# Minimum direct gap, ionisation energy and mean nearest-neighbour distance across a set of films with (11-20) faces

The table below lists the minimum direct gap, ionisation energy and mean nearest-neighbour distance of 12 films with (11-20) faces, which I calculated with PBEsol in VASP.

\begin{tabular}{lrrrrr}
\hline
crystal & crystal structure & film & minimum direct gap (eV) & ionisation energy (eV) & mean nearest-neighbour distance (Å) \\
\hline
Rb4PdPtC4(11-20) & P-3m1 & 5.3 Å & 0.831 & 1.414 & 2.06 \\
HfTa2O6(11-20) & P-3m1 & 7.2 Å & 0.521 & 4.248 & 1.98 \\
GeSnTeSe(11-20) & R3m & 8.4 Å & 0.696 & 4.673 & 2.68 \\
AlAuO2(11-20) & R-3m & 5.8 Å & 0.754 & 4.759 & 1.87 \\
In5As4P(11-20) & R3m & 6.4 Å & 0.726 & 4.973 & 2.60 \\
CdHg2Te3(11-20) & P3m1 & 6.9 Å & 0.954 & 5.003 & 2.77 \\
Ga3As2N(11-20) & P3m1 & 5.6 Å & 0.719 & 5.078 & 2.18 \\
In2AsP(11-20) & P3m1 & 8.4 Å & 1.295 & 5.249 & 2.54 \\
HgSe(11-20) & wurtzite & 4.3 Å & 1.411 & 5.452 & 2.55 \\
SrPbF4(11-20) & R-3m & 6.2 Å & 4.545 & 5.803 & 2.44 \\
MgBeSe2(11-20) & P3m1 & 5.8 Å & 2.765 & 5.868 & 2.27 \\
NaTlF2(11-20) & R-3m & 3.5 Å & 4.159 & 5.962 & 2.24 \\
\hline
\end{tabular}

The smallest mean nearest-neighbour distance belonged to AlAuO2(11-20) (1.87 Å) and the largest mean nearest-neighbour distance to CdHg2Te3(11-20) (2.77 Å). Plotting the mean nearest-neighbour distance against the ionisation energy for these crystals gave no clear pattern. GeSnTeSe(11-20) and AlAuO2(11-20) had nearly the same ionisation energy (4.673 eV and 4.759 eV) but clearly different mean nearest-neighbour distance: 2.68 Å against 1.87 Å.